We calculated the work function, mean nearest-neighbour distance and density of states near the Fermi level for 9 films that contain lead with PBE in VASP, and the results are listed below.

\begin{tabular}{lrrrrr}
\hline
crystal & crystal structure & film & work function (eV) & mean nearest-neighbour distance (Å) & DOS within 0.2 eV of the Fermi level (states/eV per atom) \\
\hline
SiPb(10-10) & wurtzite & 7.7 Å & 4.375 & 2.696 & 0.1 \\
BaPb(010) & Cmcm & 6.5 Å & 2.050 & 3.441 & 0.3 \\
Si4GePb(11-20) & P3m1 & 6.1 Å & 4.485 & 2.411 & 0.3 \\
Mg3Cd2Pb(110) & – & 8 Å, Pb at the surface & 3.856 & 2.992 & 0.3 \\
LiPb(110) & CsCl type & 7.4 Å & 3.859 & 3.078 & 0.4 \\
GePb(110) & zinc blende & 6.8 Å & 4.553 & 2.800 & 0.4 \\
SrPb(010) & Cmcm & 18.6 Å & 2.368 & 3.339 & 0.4 \\
MgPb(110) & P4/mmm & 15.7 Å & 3.774 & 3.204 & 0.5 \\
InPb(11-20) & R-3m & 3.5 Å & 3.834 & 3.237 & 0.7 \\
\hline
\end{tabular}

Crystals with a larger work function mostly have a smaller mean nearest-neighbour distance. Here is one case that does not fit: the work function is 3.859 eV for LiPb(110) and 3.856 eV for Mg3Cd2Pb(110), while the mean nearest-neighbour distance is 3.078 Å for LiPb(110) and 2.992 Å for Mg3Cd2Pb(110), so LiPb(110) has the larger mean nearest-neighbour distance of the two. Of all the crystals in the table, BaPb(010) has the largest mean nearest-neighbour distance, 3.441 Å, and Si4GePb(11-20) has the smallest, 2.411 Å.